## Crystals of space group R3m that contain sulfur compared by effective electron mass and elastic constant C11

For 9 crystals of space group R3m that contain sulfur we calculated the effective electron mass and elastic constant C11 with LDA, running CP2K 2026.2, and the results are summarised below. Calculations of this kind do not show whether all of these crystals can be made, and some exist only on paper.

```
crystal      electron mass (mₑ)  C11 (GPa)
In2SeS                     0.08         78
MgHgS2                     0.08         93
Zn3Cd2Se2S3                0.10        102
GaInSeS                    0.10         94
Bi2TeSeS                   0.12         97
GaInS2                     0.14        102
CdPbSeS                    0.25         93
Mo2TeSeS2                  0.54        208
MoSeS                      0.57        222
```

The elastic constant C11 generally follows the effective electron mass: where one is larger, the other is usually higher. Compare CdPbSeS and Zn3Cd2Se2S3: 0.25 mₑ against 0.10 mₑ for the effective electron mass, but 93 GPa against 102 GPa for the elastic constant C11, so the elastic constant C11 of CdPbSeS is lower despite its larger effective electron mass. Of these crystals, MoSeS has the highest elastic constant C11, at 222 GPa, whilst In2SeS has the lowest elastic constant C11, at 78 GPa.